Here you will find calculated values of the ionisation energy and band gap for 6 films that contain zirconium. The calculations were done with optB88-vdW in SIESTA. The calculations use structures that had first been relaxed with PBEsol.

```
crystal         crystal structure    film  ionisation energy (eV)  band gap (eV)
ZrO2(100)                  Pca2_1   7.9 Å                   7.317          3.525
SrZrO3(100)                  Pnma  11.6 Å                   5.872          3.585
ZrSiC2(11-20)                 R3m   8.2 Å                   3.667          0.771
SrZrBi2(11-20)               R-3m   4.3 Å                   4.044          0.787
ZrGeO4(001)                I4_1/a   5.3 Å                   7.502          3.634
Sr2ZrHfO6(100)               I4/m  11.5 Å                   5.975          3.854
```

The band gap and the ionisation energy tend to go together in this table: a larger band gap usually comes with a higher ionisation energy. Not every pair follows the trend. SrZrO3(100), whose band gap is larger than that of ZrO2(100) (3.585 eV versus 3.525 eV), has an ionisation energy of 5.872 eV, which is lower than the 7.317 eV found for ZrO2(100). With a band gap of 3.585 eV for SrZrO3(100) and 3.634 eV for ZrGeO4(001), the two are close in this respect. Their ionisation energy, however, differs clearly, at 5.872 eV against 7.502 eV.